## Computed values of mean nearest-neighbour distance and density of states near the Fermi level for crystals that contain sodium

For 9 crystals that contain sodium, the mean nearest-neighbour distance and density of states near the Fermi level were calculated with PBEsol using GPAW. The results are collected in the following table.

| crystal | structure | mean nearest-neighbour distance (Å) | DOS within 0.2 eV of the Fermi level (states/eV per atom) |
|---|---|---|---|
| NaHgH3 | cubic perovskite | 2.14 | 0.11 |
| KNaNb2Se6 | Pmm2 | 2.58 | 0.12 |
| Na6SeC | Pmmm | 2.60 | 0.30 |
| NaGaTeSe | P4mm | 2.99 | 0.39 |
| NaScCdHg | P4mm | 3.02 | 0.74 |
| NaAg | CsCl type | 3.02 | 0.28 |
| NaMg4Sc | F-43m | 3.12 | 0.87 |
| NaCd | Pmmn | 3.13 | 0.39 |
| Na2InPb | F-43m | 3.26 | 0.62 |

NaMg4Sc shows the highest density of states near the Fermi level, 0.87 states/eV per atom, whereas NaHgH3 shows the lowest, 0.11 states/eV per atom. On the whole, the mean nearest-neighbour distance is larger where the density of states near the Fermi level is higher, though the tendency is not strict.

The tendency does not hold for NaScCdHg and NaCd. Although the density of states near the Fermi level of NaScCdHg is higher (0.74 states/eV per atom, compared with 0.39 states/eV per atom), its mean nearest-neighbour distance of 3.02 Å is smaller than the 3.13 Å of NaCd. The same departure is seen for NaMg4Sc relative to Na2InPb. Although NaMg4Sc has the higher density of states near the Fermi level (0.87 states/eV per atom against 0.62 states/eV per atom for Na2InPb), its mean nearest-neighbour distance, 3.12 Å, is smaller than that of Na2InPb, which is 3.26 Å.